Listed here are 9 point defects in crystals that contain oxygen together with their maximum atomic spin moment, change in volume per atom and distance to the site's neighbours, as calculated in VASP at the PBEsol level.

| crystal | crystal structure | defect | max. spin moment of an atom (μB) | change in volume (%) | mean distance to neighbours (Å) |
|---|---|---|---|---|---|
| BeCu3O4 | P3m1 | 6.25% N | 0.387 | 0.491 | 1.7778 |
| SrCaTi2O6 | Cmcm | 25% Fe | 1.659 | -2.746 | 1.8854 |
| LaTa3O9 | C2/m | N-doped, cell of 26 atoms | 0.446 | 0.806 | 1.9629 |
| Ti3NbO8 | Cmmm | V-doped, cell of 24 atoms | 1.710 | -0.457 | 1.9910 |
| Li2TaNbO6 | R3 | Ni-doped, cell of 40 atoms | 1.072 | 0.096 | 2.1178 |
| SiO2 | P1 | 25% Bi | 0.244 | 10.180 | 2.1186 |
| MgZnO2 | P3m1 | Ag-doped, cell of 36 atoms | 0.317 | 1.583 | 2.1894 |
| ZrHf3O8 | I-42m | Bi-doped, cell of 24 atoms | 0.172 | 3.478 | 2.1959 |
| MnP2O6 | P-31m | Cl-doped, cell of 27 atoms | 4.489 | 5.559 | 2.2313 |

On the whole, the distance to the site's neighbours tends to be larger where the change in volume per atom is larger. Compare BeCu3O4 with 6.25% N and V-doped Ti3NbO8: the change in volume per atom is larger for BeCu3O4 with 6.25% N (0.491 % as opposed to -0.457 %), yet the distance to the site's neighbours of BeCu3O4 with 6.25% N is smaller, at 1.7778 Å against 1.9910 Å.